### Sheets that contain selenium, layer spacing and interlayer binding energy

Here are calculated layer spacing and interlayer binding energy for 10 sheets that contain selenium. The calculations were done with PET-OMat-S+D3(BJ) in UPET 0.3.1.

| crystal | form | layer spacing (Å) | binding energy of the two layers (J/m²) |
|---|---|---|---|
| Ga2SeS | turned 180°, S over Se | 8.42 | 0.186 |
| Sc2CdSe4 | parallel, Se over Sc | 12.78 | 0.332 |
| BiSbTeSe2 | turned 180°, Se over Te | 9.78 | 0.350 |
| HfSe2 | turned 180°, Se over Hf | 6.18 | 0.374 |
| BiSbSe3 | turned 180°, Se over a deeper Se | 9.57 | 0.359 |
| GeSeS | turned 180°, S over S | 5.99 | 0.322 |
| Bi2Se2S | turned 180°, Se over Bi | 9.55 | 0.317 |
| TiSe2 | turned 180°, Se over Ti | 6.15 | 0.443 |
| PtSe2 | parallel, Se over Se | 6.05 | 0.320 |
| InSe | parallel, Se over a hollow | 8.30 | 0.301 |

Knowing the interlayer binding energy of a crystal here tells you little about its layer spacing. Of the entries, 3 contain sulfur. Their mean interlayer binding energy is 0.275 J/m², while the other crystals come to 0.354 J/m².